Crystals of space group Amm2 that contain oxygen: density and volume per atom

Let's look at 12 crystals of space group Amm2 that contain oxygen. We use SevenNet 0.13.0 with SevenNet-l3i5 to calculate their density and volume per atom, and the table sums them up. We don't compute the mean atomic mass. It follows directly from the chemical formula.

\begin{tabular}{lrrr}
\hline
crystal & density (g/cm³) & volume per atom (Å³) & mean atomic mass (u) \\
\hline
NaLaSn2O6 & 6.0 & 13.611 & 50 \\
MgV2SnO8 & 4.1 & 12.607 & 31 \\
K3Ta2NbB2O12 & 4.8 & 13.581 & 39 \\
Sr2TiSnO6 & 5.5 & 13.205 & 44 \\
ZrHf2TiO8 & 7.7 & 11.151 & 52 \\
SnTeO5 & 5.3 & 14.621 & 47 \\
MgTa2SnO8 & 6.2 & 14.181 & 53 \\
MgNb2SnO8 & 4.4 & 14.422 & 38 \\
BaCaTi2O6 & 4.8 & 12.695 & 37 \\
CrMoTeO9 & 4.2 & 13.823 & 35 \\
BaSrHf2O6 & 7.8 & 14.517 & 68 \\
IrMoO5 & 6.5 & 13.377 & 53 \\
\hline
\end{tabular}

- When the mean atomic mass goes up, the density mostly goes up with it.
- One exception shows up with MgTa2SnO8 and ZrHf2TiO8: MgTa2SnO8 has the higher mean atomic mass (53 u against 52 u), and still its density is lower, 6.2 g/cm³ against 7.7 g/cm³.
- MgTa2SnO8 loses on density to ZrHf2TiO8 despite its heavier atoms, because they are spread out more (14.181 Å³ per atom against 11.151 Å³). Density is mean atomic mass divided by volume per atom, and here the volume wins.